Band gap, effective hole mass, formation energy and effective electron mass across a set of crystals that contain strontium

Using the unnamed code with PBE, the band gap, effective hole mass, formation energy and effective electron mass were calculated for 6 crystals that contain strontium. The table below shows what came out.

```
crystal             band gap (eV)  hole mass (mₑ)  formation energy (eV/atom)  electron mass (mₑ)
Sr2ZrHfO6 (Fm-3m)             3.5            1.31                      -3.267               0.504
SrZrAg2Te4 (Cmm2)             1.1            0.69                      -0.729               0.525
BaSrZrTiO6 (F-43m)            2.4            1.22                      -3.185               0.631
Sr3Li4PbN4 (I-42m)            0.7            2.30                      -0.336               1.143
BaSrO4 (P4/mmm)               2.6            2.60                      -1.850               0.598
SrHgO2 (Pnma)                 0.5            0.55                      -1.514               0.324
```

Among these crystals, the formation energy is highest for Sr3Li4PbN4, where it reaches -0.336 eV/atom. It is lowest for Sr2ZrHfO6, at -3.267 eV/atom. In this table, a larger band gap mostly comes with a lower formation energy. We should read this as a tendency, since not every pair of crystals follows it.

SrZrAg2Te4 does not follow this pattern. Its band gap of 1.1 eV is larger than the 0.5 eV of SrHgO2, yet its formation energy, -0.729 eV/atom, is higher than that of SrHgO2 (-1.514 eV/atom). On average, the formation energy is -2.394 eV/atom for the 3 crystals that contain zirconium and -1.233 eV/atom for all the others. We should add that whether every one of these crystals can be made is not something these calculations reveal. Some of them are only on paper.